What the table holds is the energy above the bulk, density of states near the Fermi level and net spin moment per atom of 7 sheets that contain phosphorus, and every value comes from a PBE+D3(BJ) calculation run in VASP 6.6.1.

```
crystal          form  energy above the bulk (J/m²)  DOS within 0.2 eV of the Fermi level (states/eV per atom)  net moment per atom (μB)
CaNiPI       2 layers                          0.40                                                        0.8                     0.108
VPBr         4 layers                          0.71                                                        0.9                     0.138
TiPS3    single layer                          0.43                                                        0.4                     0.153
NiPSeS2  single layer                          0.37                                                        0.4                     0.382
NiPS3    single layer                          0.38                                                        0.2                     0.389
V2AsPS6  single layer                          0.39                                                        0.5                     0.400
Fe2PBr       3 layers                          0.58                                                        0.6                     1.153
```

On the whole, energy above the bulk and density of states near the Fermi level go up together, in the sense that crystals whose energy above the bulk is higher mostly have a higher density of states near the Fermi level. Not every pair fits. With 0.43 J/m², TiPS3 has a higher energy above the bulk than V2AsPS6 (0.39 J/m²), and still its density of states near the Fermi level of 0.4 states/eV per atom is lower than that of V2AsPS6, 0.5 states/eV per atom. Nothing in the table has a density of states near the Fermi level above that of VPBr, 0.9 states/eV per atom, or below that of NiPS3, 0.2 states/eV per atom. On average, the 4 crystals that contain sulfur come to a density of states near the Fermi level of 0.4 states/eV per atom, while the remaining crystals average 0.8 states/eV per atom.